Using the unnamed code and PBEsol, the minimum direct gap and formation energy were calculated for 15 crystals that contain calcium, as listed in the table below.

| crystal | structure | minimum direct gap (eV) | formation energy (eV/atom) |
|---|---|---|---|
| SrCa2F6 | P-3m1 | 7.2 | -3.95 |
| BaCa2F6 | P-3m1 | 7.0 | -3.89 |
| Ba2CaZr3O9 | P-3m1 | 3.4 | -3.31 |
| Ca2ZrTiO6 | I4/m | 2.9 | -3.27 |
| CaTiO3 | Amm2 | 2.9 | -3.19 |
| Ca2ZrGeO6 | Amm2 | 3.2 | -2.76 |
| Ca5CdO6 | Cm | 2.4 | -2.64 |
| Ca2ZnWO6 | I4/m | 3.0 | -2.50 |
| Ca2AuBrO2 | R-3m | 2.8 | -2.11 |
| CaTeO4 | Cmcm | 2.5 | -1.67 |
| CaMg3Se4 | Cm | 2.4 | -1.33 |
| CaTiN2 | P3m1 | 2.1 | -1.27 |
| SrCa2As2 | P-3m1 | 1.7 | -1.17 |
| Ba2CaAs2 | Cmc2_1 | 0.8 | -1.15 |
| CaIn2Te4 | I-4 | 1.3 | -0.57 |

The minimum direct gap mostly falls as the formation energy rises. Ca2ZrGeO6 does not fit this tendency. Its formation energy is higher than that of Ca2ZrTiO6 (-2.76 eV/atom against -3.27 eV/atom), yet its minimum direct gap is larger (3.2 eV against 2.9 eV). Averaged over the 3 crystals that contain zirconium, the formation energy is -3.11 eV/atom. For the rest it is -2.12 eV/atom. The formation energy ranges from -3.95 eV/atom for SrCa2F6 up to -0.57 eV/atom for CaIn2Te4.